The bulk modulus, volume per atom and shear modulus of 10 crystals of space group R-3m that contain sulfur are listed in the table below. All values were calculated with SevenNet-0 in SevenNet.

<table>
<tr><th>crystal</th><th>bulk modulus (GPa)</th><th>volume per atom (Å³)</th><th>shear modulus (GPa)</th></tr>
<tr><td>CoCu5S8</td><td>105</td><td>16.38</td><td>20.7</td></tr>
<tr><td>HfSnS4</td><td>88</td><td>21.14</td><td>19.3</td></tr>
<tr><td>Fe3Co3S8</td><td>124</td><td>14.81</td><td>32.9</td></tr>
<tr><td>SnPb4Se3S2</td><td>46</td><td>28.43</td><td>20.1</td></tr>
<tr><td>Ni3SnPbS2</td><td>55</td><td>17.36</td><td>20.8</td></tr>
<tr><td>Cs2Ga2SO3</td><td>57</td><td>22.65</td><td>21.8</td></tr>
<tr><td>TiCr3Cu2S8</td><td>94</td><td>17.39</td><td>34.1</td></tr>
<tr><td>Al2Tl2SO3</td><td>69</td><td>20.01</td><td>23.2</td></tr>
<tr><td>Mg2SeS</td><td>69</td><td>19.41</td><td>31.5</td></tr>
<tr><td>Ge2SeS</td><td>57</td><td>21.70</td><td>32.5</td></tr>
</table>

The bulk modulus is highest for Fe3Co3S8 (124 GPa) and lowest for SnPb4Se3S2 (46 GPa). An inverse relation between volume per atom and bulk modulus is seen: the crystals with a larger volume per atom mostly show a lower bulk modulus.

One deviation is seen for HfSnS4 compared with Ni3SnPbS2: the volume per atom is larger for HfSnS4 (21.14 Å³) than for Ni3SnPbS2 (17.36 Å³), whereas the bulk modulus of HfSnS4 (88 GPa) is higher than that of Ni3SnPbS2 (55 GPa). When the table is divided into the 3 crystals that contain selenium and the others, mean bulk moduli of 57 GPa and 85 GPa are found, respectively.